The table lists the surface energy and mean nearest-neighbour distance of 9 films that contain bismuth, calculated with PBE in GPAW.

<table>
<tr><th>crystal</th><th>crystal structure</th><th>film</th><th>surface energy (J/m²)</th><th>mean nearest-neighbour distance (Å)</th></tr>
<tr><td>PtBiTe(001)</td><td>P2_13</td><td>13.5 Å</td><td>0.4</td><td>2.7434</td></tr>
<tr><td>LiBiI4(110)</td><td>Imma</td><td>9.4 Å</td><td>0.1</td><td>2.9395</td></tr>
<tr><td>Bi4PClO4(010)</td><td>C2/m</td><td>5.8 Å</td><td>0.5</td><td>2.3165</td></tr>
<tr><td>NbBi(110)</td><td>I4_1md</td><td>4.1 Å</td><td>0.9</td><td>2.7093</td></tr>
<tr><td>BaSrBi(010)</td><td>Imm2</td><td>5.3 Å</td><td>0.3</td><td>3.4515</td></tr>
<tr><td>Li3Bi(0001)</td><td>P6_3/mmc</td><td>4.3 Å</td><td>0.4</td><td>2.6758</td></tr>
<tr><td>Ge2BiSbTe5(010)</td><td>Cm</td><td>9.3 Å</td><td>0.2</td><td>2.8188</td></tr>
<tr><td>Au3Bi(001)</td><td>Pmmn</td><td>12.3 Å</td><td>0.3</td><td>2.8962</td></tr>
<tr><td>Al2BiAs(11-20)</td><td>R3m</td><td>4.3 Å</td><td>0.4</td><td>2.5107</td></tr>
</table>

Where the surface energy is higher, the mean nearest-neighbour distance is usually smaller. NbBi(110) runs against this: its surface energy is higher than that of Al2BiAs(11-20) (0.9 J/m² against 0.4 J/m²), yet its mean nearest-neighbour distance is larger (2.7093 Å against 2.5107 Å).